## Crystals that contain oxygen compared by maximum atomic spin moments

For 16 crystals that contain oxygen, the table gives the maximum atomic spin moments as calculated with PBE in SIESTA. PBEsol supplies the relaxed structures on which these calculations rest. Unlike the other columns, the mean atomic mass is not a calculated result but follows from the formula.

| crystal | structure | max. spin moment of an atom (μB) | mean atomic mass (u) |
|---|---|---|---|
| MgCuO2 | Pmn2_1 | 0.46 | 30.0 |
| V2O3 | R-3c | 1.05 | 30.0 |
| NbRuO4 | Cmmm | 0.00 | 43.0 |
| HfRuPb2O6 | I4mm | 1.32 | 79.0 |
| HfTi2VO8 | P422 | 1.05 | 37.8 |
| GaFeO3 | R3c | 4.03 | 34.7 |
| Ti2MnPdO6 | R3 | 3.97 | 35.3 |
| Cu2HgSnO4 | I-42m | 0.10 | 63.8 |
| BaRuO3 | cubic perovskite | 1.11 | 57.3 |
| Li2Ni3SbO8 | R-3m | 0.76 | 31.4 |
| FeWO4 | P2/c | 3.56 | 50.6 |
| LaFeO3 | R-3c | 2.71 | 48.6 |
| KRuO4 | I4_1/a | 0.47 | 34.0 |
| Mn4FeCuO8 | F-43m | 3.44 | 33.4 |
| TiFeO3 | Cmcm | 3.60 | 30.3 |
| SrHfFe2O6 | R32 | 2.63 | 47.4 |

We see no clear link between the maximum atomic spin moment and the mean atomic mass here. We find the largest maximum atomic spin moment for GaFeO3, at 4.03 μB, and the smallest maximum atomic spin moment for NbRuO4, at 0.00 μB. The maximum atomic spin moment hardly separates FeWO4 (3.56 μB) from TiFeO3 (3.60 μB), but the mean atomic mass does, with 50.6 u against 30.3 u.